Here we collect calculated mean nearest-neighbour distance and density for 13 crystals that contain oxygen. The calculations used r2SCAN+D3(BJ) and were run in VASP.

| crystal | mean nearest-neighbour distance (Å) | density (g/cm³) |
|---|---|---|
| LiHO (P4/nmm) | 1.2858 | 1.619 |
| CO2 (R-3c) | 1.1670 | 1.803 |
| Si2GeO6 (C222) | 1.6201 | 2.877 |
| ScHO2 (P6_3/mmc) | 1.4348 | 3.238 |
| CsAgO (Cmcm) | 2.3541 | 4.837 |
| MgZnSn2O4 (P4mm) | 2.0478 | 5.665 |
| MoO2 (R3m) | 2.0278 | 6.303 |
| GaInO3 (P6_3/mmc) | 1.9867 | 6.721 |
| Ba4SnPbO8 (Cmmm) | 2.2312 | 7.019 |
| Ag2O (Pn-3m) | 2.0474 | 7.280 |
| SrTl2O2 (R-3m) | 2.5469 | 8.490 |
| BaTl2O2 (R-3m) | 2.6310 | 8.568 |
| PbO (Pbcm) | 2.2329 | 9.562 |

Of all the crystals listed, PbO has the highest density, at 9.562 g/cm³. The lowest value belongs to LiHO, at 1.619 g/cm³. Crystals with a larger mean nearest-neighbour distance mostly have a higher density as well, though this is a tendency and not a strict rule. CsAgO and Ag2O go against this trend. CsAgO has the larger mean nearest-neighbour distance of the two (2.3541 Å against 2.0474 Å), yet its density (4.837 g/cm³) is lower than that of Ag2O (7.280 g/cm³).